Data set on crystals of space group Pm: mean nearest-neighbour distance, shear modulus and bulk modulus

The table below lists the mean nearest-neighbour distance, shear modulus and bulk modulus of 18 crystals of space group Pm, as calculated with PET-OMat-S in UPET 0.3.1.

| crystal | mean nearest-neighbour distance (Å) | shear modulus (GPa) | bulk modulus (GPa) |
|---|---|---|---|
| Hg3Pt3Sn2 | 2.7568 | 16.62 | 78 |
| SiGe3Sn6 | 2.6479 | 26.20 | 42 |
| Al2Ga5In3As10 | 2.5147 | 32.63 | 56 |
| GaAuTeS | 2.4892 | 7.73 | 16 |
| ZrPt4MoSi6 | 2.4724 | 72.28 | 159 |
| Ni2PdRuGe4 | 2.4322 | 45.35 | 136 |
| PdPt2IrSi4 | 2.4241 | 81.36 | 177 |
| NiRu3Si3Ge | 2.4078 | 92.87 | 192 |
| Y2ScIn5N8 | 2.3276 | 89.31 | 158 |
| Co8Si7Ge | 2.2877 | 82.73 | 176 |
| TaNbC | 2.1929 | 100.39 | 220 |
| Ga3InAs2N2 | 2.1597 | 40.36 | 84 |
| TaNb2V3N6 | 2.1178 | 221.89 | 328 |
| Ta3VB4 | 2.1115 | 210.15 | 277 |
| TaNbVCN2 | 2.0695 | 136.92 | 264 |
| AlGa4In3N8 | 1.9848 | 82.53 | 147 |
| Fe3OsB4 | 1.9830 | 108.46 | 238 |
| HfGe5N8 | 1.8666 | 41.07 | 150 |

The shear moduli roughly follow the bulk moduli, with the higher shear moduli found mostly among the crystals of higher bulk modulus. Compare PdPt2IrSi4 and Y2ScIn5N8: the bulk modulus is higher for PdPt2IrSi4 (177 GPa against 158 GPa), whereas the shear modulus of PdPt2IrSi4 is lower (81.36 GPa against 89.31 GPa). This does not follow the tendency. ZrPt4MoSi6 and AlGa4In3N8 likewise depart from the tendency. The bulk modulus of ZrPt4MoSi6 is higher (159 GPa versus 147 GPa), but its shear modulus of 72.28 GPa is lower than the 82.53 GPa obtained for AlGa4In3N8.

No statement on the synthesis of these crystals is implied by the calculations, and a number of them are hypothetical.